Calculated density and volume per atom for a set of crystals of space group P2/m

The table below lists the density and volume per atom of 14 crystals of space group P2/m, calculated with MACE-MPA-0+D3(BJ) in MACE.

| crystal | density (g/cm³) | volume per atom (Å³) |
|---|---|---|
| Si2GeSnO8 | 5.545 | 9.37 |
| CdPbI4 | 5.951 | 38.47 |
| HfSeS | 7.077 | 22.65 |
| Al4Se3S3 | 3.722 | 19.67 |
| Y4AsClO4 | 5.141 | 17.12 |
| MgZnBr4 | 4.455 | 25.43 |
| Y3Sc2InN6 | 5.837 | 13.17 |
| BaSrZrHfO6 | 6.771 | 14.49 |
| ScAgBr4 | 4.600 | 28.42 |
| AgBiH4O4 | 5.745 | 11.12 |
| In2SeS | 5.744 | 24.62 |
| SnSeS | 5.337 | 23.83 |
| Mg7ZnO8 | 4.014 | 9.40 |
| HfTi2GeO8 | 6.109 | 10.76 |

Set against the density, the volume per atom of these crystals shows no evident trend. The relation we use throughout is simple: density is the mean atomic mass divided by the volume per atom, times 1.6605 when the mass is in u, the volume in Å³ and the density in g/cm³. Al4Se3S3 and HfSeS mark the lower and upper limits of the density, with 3.722 g/cm³ and 7.077 g/cm³ respectively. Compare AgBiH4O4 (density 5.745 g/cm³, volume per atom 11.12 Å³) with In2SeS (density 5.744 g/cm³, volume per atom 24.62 Å³). The density nearly agrees, while the volume per atom does not. Averaged over the 3 crystals that contain hafnium, the density is 6.652 g/cm³. For the remaining crystals the mean is 5.099 g/cm³.

Calculations of this kind do not show whether all of these crystals can be made, and some of them exist only on paper.